For 8 crystals of space group R-3m that contain sulfur, the lattice parameter a and formation energy were calculated with AM05, using SIESTA. The results are given in the following table.

| crystal | a (Å) | formation energy (eV/atom) |
|---|---|---|
| Rh3Pb2S2 | 5.7126 | −0.3499 |
| Ni3Pb2S2 | 5.5509 | −0.2802 |
| Co3Pb2S2 | 5.4069 | −0.1738 |
| Na6CS | 4.8449 | 0.2388 |
| Sn2SeS | 4.1774 | −0.4647 |
| Ge2SeS | 3.8980 | −0.2583 |
| ZnPbS2 | 3.8469 | −0.5008 |
| Li4Tl2CS | 3.8335 | 0.0195 |

A plot of the lattice parameter a against the formation energy for these crystals would show no clear trend. Of the crystals listed, 4 contain lead. Their mean lattice parameter a is 5.1293 Å, while that of the others is 4.1884 Å.